Point defects in crystals that contain antimony: distance to the site's neighbours and change in volume per atom

I ran LDA calculations in VASP on 18 point defects in crystals that contain antimony, and the table below collects their distance to the site's neighbours and change in volume per atom.

| crystal | crystal structure | defect | mean distance to neighbours (Å) | change in volume (%) |
|---|---|---|---|---|
| LaPd2Sb2 | P4/nmm | Ca-doped, cell of 30 atoms | 3.528 | -0.153 |
| SrAlAg2Sb | I4mm | La-doped, cell of 25 atoms | 3.487 | -0.684 |
| BaZrAg2Sb4 | P4mm | Hf-doped, cell of 32 atoms | 3.167 | -0.133 |
| Al3Ga3Sb5P | P3m1 | Sn-doped, cell of 36 atoms | 2.806 | 1.645 |
| AlInSbAs | P3m1 | Te-doped, cell of 36 atoms | 2.793 | 0.203 |
| GaInSb2 | P3m1 | Se-doped, cell of 36 atoms | 2.678 | -0.383 |
| ZnSnSb2 | I-42d | 25% Al | 2.658 | -2.680 |
| Al5GaSb6 | P3m1 | Si-doped, cell of 36 atoms | 2.634 | 0.117 |
| TaNb5Sb6 | Cm | 8.33% Si | 2.619 | -1.642 |
| Al2BiSb | P-4m2 | 25% Se | 2.611 | -2.297 |
| AlGa4Sb5 | R3m | Sn-doped, cell of 30 atoms | 2.595 | -0.150 |
| AlIn6Sb3As4 | Imm2 | 12.5% Si | 2.557 | -0.402 |
| Ga3In2Sb2As3 | R3m | 16.7% S | 2.505 | 0.238 |
| Pt5SiSb | P4/mmm | 5% Ir | 2.431 | -0.183 |
| AlGa3Sb2As2 | P3m1 | Si-doped, cell of 32 atoms | 2.372 | -2.068 |
| GaInB2Sb2P2 | P3m1 | 16.7% Si | 2.232 | -0.962 |
| B3SbAs2 | Imm2 | Ge-doped, cell of 30 atoms | 2.079 | -0.041 |
| AlInSbN | R3m | C-doped, cell of 28 atoms | 1.928 | -0.307 |

The largest distance to the site's neighbours in the table belongs to Ca-doped LaPd2Sb2, at 3.528 Å, and the smallest to C-doped AlInSbN, at 1.928 Å. Sorting by distance to the site's neighbours does not bring the change in volume per atom into any recognisable order. For Se-doped GaInSb2 and ZnSnSb2 with 25% Al, a near match in distance to the site's neighbours (2.678 Å, 2.658 Å) comes with a clear gap in change in volume per atom (-0.383 %, -2.680 %).